We list below the distance to the site's neighbours and change in volume per atom of 7 point defects in crystals that contain nickel. None of these numbers is measured: all come from r2SCAN calculations run in the unnamed code.

```
crystal   crystal structure                      defect  mean distance to neighbours (Å)  change in volume (%)
Ni3Pb2S2               R-3m  Zn-doped, cell of 28 atoms                            2.239                 1.905
NiSi2              fluorite  Cr-doped, cell of 48 atoms                            2.322                 0.021
ZnBe6Ni                R-3m  Ga-doped, cell of 32 atoms                            2.529                 3.217
Ni                      fcc  Hf-doped, cell of 27 atoms                            2.531                 3.069
NiPdGe2              P2_1/m                      25% Ga                            2.586                -0.811
AlNi              CsCl type  In-doped, cell of 32 atoms                            2.665                 3.663
In3Ni2                P-3m1  Pt-doped, cell of 30 atoms                            2.819                 1.346
```

The change in volume per atom ranges from -0.811 % for NiPdGe2 with 25% Ga up to 3.663 % for In-doped AlNi. In this table, the distance to the site's neighbours and the change in volume per atom show no clear relation to each other.